Table of ionisation energy and band gap for films with (11-20) faces that contain sulfur

Below are calculated values of the ionisation energy and band gap for 8 films with (11-20) faces that contain sulfur. The method is PBE+D3(BJ), and the program is CP2K 2026.2. Before these calculations, the structures were relaxed with PBE.

| crystal | crystal structure | film | ionisation energy (eV) | band gap (eV) |
|---|---|---|---|---|
| K2Ge2CS(11-20) | P3m1 | 7.0 Å | 1.66 | 0.43 |
| CuInS2(11-20) | P3m1 | 5.9 Å | 5.03 | 0.45 |
| Ga2CS(11-20) | R3m | 7.0 Å | 5.20 | 0.98 |
| In4CdAs4S(11-20) | R3m | 4.3 Å | 5.23 | 1.57 |
| ZnHgS2(11-20) | R3m | 4.0 Å | 5.99 | 1.88 |
| ZnCd2S3(11-20) | P3m1 | 6.1 Å | 5.96 | 1.93 |
| MgCdS2(11-20) | P3m1 | 6.2 Å | 6.30 | 2.56 |
| LiAlS2(11-20) | R3m | 3.8 Å | 6.66 | 3.55 |

At the top of the range in band gap stands LiAlS2(11-20), with 3.55 eV. At the bottom stands K2Ge2CS(11-20), with 0.43 eV. Most crystals with a larger band gap also have a higher ionisation energy. The rule is not strict. Compare ZnCd2S3(11-20) with ZnHgS2(11-20). The band gap is larger for ZnCd2S3(11-20) (1.93 eV) than for ZnHgS2(11-20) (1.88 eV). Still, the ionisation energy of ZnCd2S3(11-20) is lower, at 5.96 eV against 5.99 eV.